# Data set on crystals that contain cadmium: volume per atom and formation energy

The table below lists the volume per atom and formation energy of 17 crystals that contain cadmium, as calculated with PBEsol in VASP 6.6.1. The mean atomic mass in the table is not a calculated result but follows from the chemical formula.

| crystal | structure | mean atomic mass (u) | volume per atom (Å³) | formation energy (eV/atom) |
|---|---|---|---|---|
| PrTl2Cd | Heusler | 166 | 25.5 | -0.2595 |
| Cd4Bi2O | I4/mmm | 126 | 23.2 | -0.1358 |
| Cd2TeSe | P2 | 108 | 27.4 | -0.3768 |
| MgCdPb2As4 | I-4 | 106 | 29.3 | -0.0124 |
| Zn5CdTe6 | P31m | 100 | 28.9 | -0.3882 |
| ZnCd2TeSe2 | Immm | 96 | 22.5 | -0.3457 |
| CdHgS2 | Ima2 | 94 | 25.2 | -0.3944 |
| Sr3CdSiGe4 | Cm | 77 | 24.3 | -0.4478 |
| MgAlGa3CdSe8 | R3m | 72 | 22.9 | -0.6323 |
| MnCdAg2Cl6 | R3 | 60 | 22.3 | -0.8128 |
| Cd2WGeO6 | R3 | 58 | 13.5 | -1.5387 |
| La2Mg7Cd | C222 | 56 | 26.3 | -0.0185 |
| Zn2CdO3 | P3m1 | 49 | 13.2 | -1.2870 |
| Mg2Cd3O5 | Cm | 47 | 14.3 | -1.6745 |
| ScNbCd2O6 | P4/mmm | 46 | 12.7 | -2.0746 |
| Mg3Mn2CdO6 | Cm | 33 | 12.9 | -1.9283 |
| NaLiCdSiO4 | Pmm2 | 29 | 10.9 | -1.8232 |

The smallest volume per atom was calculated for NaLiCdSiO4, 10.9 Å³, whereas MgCdPb2As4 reaches the largest volume per atom in the set, 29.3 Å³. A broad positive relation between volume per atom and formation energy is observed: a larger volume per atom mostly goes with a higher formation energy.

A counterexample is Zn5CdTe6, whose volume per atom (28.9 Å³) is larger than that of Cd4Bi2O (23.2 Å³) but whose formation energy (-0.3882 eV/atom) is lower than the value for Cd4Bi2O (-0.1358 eV/atom). The mean volume per atom is 14.4 Å³ among the 7 crystals that contain oxygen and 25.5 Å³ among those that do not.